**Outward shift of the neighbours and defect formation energy of point defects in crystals that contain yttrium**

We calculated the outward shift of the neighbours and defect formation energy of 12 point defects in crystals that contain yttrium with LDA, running the calculations in VASP. The table gathers the results.

| crystal | crystal structure | defect | mean outward shift of neighbours (Å) | defect formation energy (eV) |
|---|---|---|---|---|
| YScN2 | Pmmn | N vacancy (next to 4 Sc and 2 Y), cell of 31 atoms | 0.09 | 3.847 |
| YSc2AlN4 | R3m | Y vacancy, cell of 31 atoms | 0.11 | 8.161 |
| YSc2N3 | P4/mmm | Y-on-Sc antisite (site 3 of 3), cell of 48 atoms | 0.06 | 0.748 |
| YNbO4 | P2_1 | O vacancy (next to 2 Nb, 3 O and 2 Y), cell of 23 atoms | -0.02 | 5.788 |
| YCu4Pt | F-43m | Cu-on-Y antisite, cell of 24 atoms | -0.07 | 3.052 |
| LaYTa2O8 | C2 | O vacancy (site 4 of 4), cell of 23 atoms | -0.13 | 6.962 |
| YSc4InN6 | Cmmm | N vacancy (site 2 of 4), cell of 23 atoms | 0.02 | 2.299 |
| LaYO3 | P3m1 | O vacancy (4-fold site), cell of 29 atoms | 0.01 | 7.243 |
| YAl2In2N5 | R3m | Al-on-In antisite (site 2 of 2), cell of 40 atoms | -0.13 | -2.359 |
| YScInN3 | P3m1 | Sc-on-In antisite, cell of 24 atoms | -0.05 | -4.259 |
| YScSi2O7 | C2 | Si vacancy, cell of 32 atoms | -0.22 | 13.937 |
| Li2Y | cubic Laves | Li-on-Y antisite, cell of 24 atoms | 0.00 | -0.133 |

Plotting outward shift of the neighbours against defect formation energy for these crystals would give no clear trend. If we take only the crystals that contain oxygen, there are 4 of them, and their mean outward shift of the neighbours is -0.09 Å. The remaining ones come to 0.00 Å. We treat the defects as neutral, and their energies are given for atoms exchanged with the pure elements.